The table lists the effective hole mass, mean nearest-neighbour distance, band gap and effective electron mass of 11 crystals of space group Cm that contain arsenic. All values were calculated with r2SCAN in VASP 6.6.1.

```
crystal       hole mass (mₑ)  mean nearest-neighbour distance (Å)  band gap (eV)  electron mass (mₑ)
AlGaInAsP2              0.24                                2.413            1.4               0.146
AlGaIn3AsP4             0.22                                2.433            1.3               0.103
Ga3AlAs4                0.18                                2.452            1.1               0.087
AlGa5As6                0.17                                2.451            1.1               0.078
In8AsP7                 0.15                                2.560            0.9               0.065
Ga5InAs5P               0.12                                2.437            0.9               0.053
Al4Ga2Sb5As             0.17                                2.599            0.8               0.196
Ga4In2As5P              0.10                                2.456            0.6               0.044
Al2GaBAs4               0.24                                2.280            0.5               0.213
AlIn6As6P               0.09                                2.574            0.5               0.037
AlGaIn2Sb3As            0.08                                2.608            0.4               0.036
```

There is a trend in the table. Crystals with a larger effective electron mass tend to have a larger effective hole mass. Al4Ga2Sb5As and AlGaIn3AsP4 go against this trend. The effective electron mass of Al4Ga2Sb5As is larger (0.196 mₑ against 0.103 mₑ). But its effective hole mass is smaller (0.17 mₑ against 0.22 mₑ). The mean effective hole mass is 0.17 mₑ for the 8 crystals that contain aluminium. It is 0.12 mₑ for the other crystals.